Summary of minimum direct gaps across crystals that contain gallium

I've put the minimum direct gaps of 14 crystals that contain gallium into the table below. The figures come from LDA calculations run in Quantum ESPRESSO 7.5. Unlike the other values, the mean atomic mass does not depend on the calculations, only on the formula.

\begin{tabular}{lrr}
\hline
crystal & mean atomic mass (u) & minimum direct gap (eV) \\
\hline
Ga2O3 (Cc) & 37.5 & 2.7 \\
Ga3InO6 (R3) & 42.0 & 2.5 \\
Sc2GaInO6 (P-3m1) & 37.0 & 2.3 \\
Al2GaInN4 (P-42m) & 36.8 & 2.0 \\
Ga2S3 (Cc) & 47.1 & 1.8 \\
AlGa3P4 (P3m1) & 45.0 & 1.4 \\
Ga4AsP3 (Pmm2) & 55.8 & 1.3 \\
Ga2AsP (R3m) & 61.3 & 1.0 \\
Ga2Se3 (Cc) & 75.3 & 0.9 \\
Ga7InP8 (P3m1) & 53.2 & 0.8 \\
AlGa2In3N6 (P31m) & 49.6 & 0.7 \\
GaAlSb2 (R3m) & 85.1 & 0.3 \\
Ga5InAs3P3 (P3m1) & 65.1 & 0.2 \\
GaAlSb2 (P3m1) & 85.1 & 0.2 \\
\hline
\end{tabular}

Replacing one element by the next one down its group lowers the minimum direct gap at each step: Ga2O3 2.7 eV, Ga2S3 1.8 eV, Ga2Se3 0.9 eV. In most cases a higher mean atomic mass goes with a smaller minimum direct gap, although there are exceptions. Ga2AsP has a higher mean atomic mass than AlGa2In3N6 (61.3 u against 49.6 u), but its minimum direct gap, 1.0 eV, is larger than that of AlGa2In3N6, 0.7 eV. The 3 crystals that contain oxygen have a mean minimum direct gap of 2.5 eV, compared with 1.0 eV for the rest. Whether all of these crystals can be made is not something calculations like these can settle. Some of them exist only on paper.